**Computed Fermi velocity and density of states near the Fermi level of crystals that contain carbon**

This table collects calculated values of Fermi velocity and density of states near the Fermi level for 15 crystals that contain carbon. The calculations used LDA as implemented in Quantum ESPRESSO. The structures used here come from an earlier relaxation with PBEsol. The column of mean atomic masses is taken from the formulas rather than computed.

<table>
<tr><th>crystal</th><th>structure</th><th>mean Fermi velocity (×10⁵ m/s)</th><th>DOS within 0.2 eV of the Fermi level (states/eV per atom)</th><th>mean atomic mass (u)</th></tr>
<tr><td>ZrHfCN</td><td>R3m</td><td>8.506</td><td>0.2</td><td>73.9</td></tr>
<tr><td>SnGeSiC</td><td>Pmm2</td><td>8.308</td><td>0.3</td><td>57.9</td></tr>
<tr><td>Zr2CN</td><td>R-3m</td><td>8.129</td><td>0.3</td><td>52.1</td></tr>
<tr><td>TaNbCN</td><td>R3m</td><td>7.739</td><td>0.3</td><td>75.0</td></tr>
<tr><td>TiTaC2</td><td>R-3m</td><td>6.749</td><td>0.3</td><td>63.2</td></tr>
<tr><td>HfTiCN</td><td>R3m</td><td>6.590</td><td>0.3</td><td>63.1</td></tr>
<tr><td>HfSiCN</td><td>R3m</td><td>6.519</td><td>0.3</td><td>58.1</td></tr>
<tr><td>ZrNbC2</td><td>R-3m</td><td>6.312</td><td>0.3</td><td>52.0</td></tr>
<tr><td>Ti2CN</td><td>P4/mmm</td><td>6.035</td><td>0.3</td><td>30.4</td></tr>
<tr><td>Si3C</td><td>P3m1</td><td>5.406</td><td>0.2</td><td>24.1</td></tr>
<tr><td>TaNbC2</td><td>P-3m1</td><td>4.317</td><td>0.4</td><td>74.5</td></tr>
<tr><td>CrC</td><td>rock salt</td><td>2.880</td><td>1.1</td><td>32.0</td></tr>
<tr><td>TiCrC2</td><td>R-3m</td><td>2.873</td><td>0.5</td><td>31.0</td></tr>
<tr><td>NbVC</td><td>P3m1</td><td>2.388</td><td>0.6</td><td>52.0</td></tr>
<tr><td>ZrWC</td><td>P3m1</td><td>2.087</td><td>0.6</td><td>95.7</td></tr>
</table>

The Fermi velocity and the density of states near the Fermi level broadly run in opposite directions. One exception is SnGeSiC. Its Fermi velocity of 8.308 ×10⁵ m/s exceeds the 5.406 ×10⁵ m/s of Si3C, but its density of states near the Fermi level (0.3 states/eV per atom) is higher than that of Si3C (0.2 states/eV per atom). For the 6 crystals that contain nitrogen, the mean Fermi velocity is 7.253 ×10⁵ m/s. It is 4.591 ×10⁵ m/s for all other crystals.